This table collects r2SCAN results for the density of states near the Fermi level, mean nearest-neighbour distance and work function of 13 films with (0001) faces. I performed the calculations with VASP.

| crystal | crystal structure | film | DOS within 0.2 eV of the Fermi level (states/eV per atom) | mean nearest-neighbour distance (Å) | work function (eV) |
|---|---|---|---|---|---|
| Li(0001) | R-3m | 22.3 Å | 0.476 | 3.022 | 3.260 |
| Zr(0001) | P6/mmm | 14.5 Å | 1.097 | 2.988 | 3.269 |
| Sc3Al(0001) | P6_3/mmc | 5.0 Å | 1.439 | 2.969 | 3.823 |
| Ag(0001) | R-3m | 14.2 Å | 0.280 | 2.887 | 4.423 |
| Ti(0001) | hcp | 11.6 Å | 1.380 | 2.776 | 4.610 |
| LiAg(0001) | – | 10 Å, Ag at the surface | 0.350 | 2.702 | 3.881 |
| WMo2(0001) | CdI2 type | 10.9 Å | 0.625 | 2.600 | 4.002 |
| NbSi2(0001) | P6_222 | 13.1 Å | 0.609 | 2.569 | 4.043 |
| Al4CoIr2(0001) | R-3m | 6.6 Å | 0.531 | 2.470 | 4.458 |
| TiNi3(0001) | P6_3/mmc | 14.4 Å | 0.613 | 2.464 | 5.072 |
| Ni3S2(0001) | R32 | 9.3 Å | 0.813 | 2.209 | 5.363 |
| Zr3N2(0001) | R-3c | 10.4 Å | 0.658 | 2.179 | 4.506 |
| Ti3N2(0001) | R-3c | 4.8 Å | 0.883 | 1.943 | 4.655 |

Of all entries, Li(0001) has the largest mean nearest-neighbour distance (3.022 Å) and Ti3N2(0001) the smallest (1.943 Å). Across the table, the work function and the mean nearest-neighbour distance broadly move in opposite directions. An exception: Ti(0001) has a larger work function than NbSi2(0001) (4.610 eV against 4.043 eV), yet its mean nearest-neighbour distance of 2.776 Å is larger than the 2.569 Å of NbSi2(0001). A nearly identical work function (4.610 eV for Ti(0001), 4.655 eV for Ti3N2(0001)) does not imply a similar mean nearest-neighbour distance: the values are 2.776 Å and 1.943 Å.